# Table of linear thermal expansion coefficient at 300 K, Grüneisen parameter and bulk modulus for crystals of space group I-4

This page lists the linear thermal expansion coefficient at 300 K, Grüneisen parameter and bulk modulus of 11 crystals of space group I-4. I calculated all values with PBEsol in VASP 6.6.1.

```
crystal     linear thermal expansion at 300 K (×10⁻⁶/K)  Grüneisen parameter at 300 K  bulk modulus (GPa)
ZrSnSe4                                              17                         0.484               13.61
ZnSO4                                                 7                         0.209               19.08
In2HgTe4                                             10                         0.649               26.35
BPSe4                                                10                         0.537               29.96
BeSO4                                                14                         0.634               31.70
ZnGaInSe4                                             8                         0.615               39.21
ZnGa2Se4                                              8                         0.656               42.88
GaInCu2Se4                                            7                         0.852               66.41
SrCaW2O8                                             12                         1.141               75.97
Ca2WMoO8                                             12                         1.163               81.95
Al2CuAgS4                                             6                         0.748               82.64
```

As a rule, the larger the Grüneisen parameter, the higher the bulk modulus, although the trend is not strict. One case against the trend: for In2HgTe4 the Grüneisen parameter is 0.649 and the bulk modulus is 26.35 GPa, for ZnGaInSe4 the Grüneisen parameter is 0.615 and the bulk modulus is 39.21 GPa. The larger Grüneisen parameter here comes with the lower bulk modulus. Of all entries, Al2CuAgS4 has the highest bulk modulus, at 82.64 GPa, and ZrSnSe4 has the lowest, at 13.61 GPa.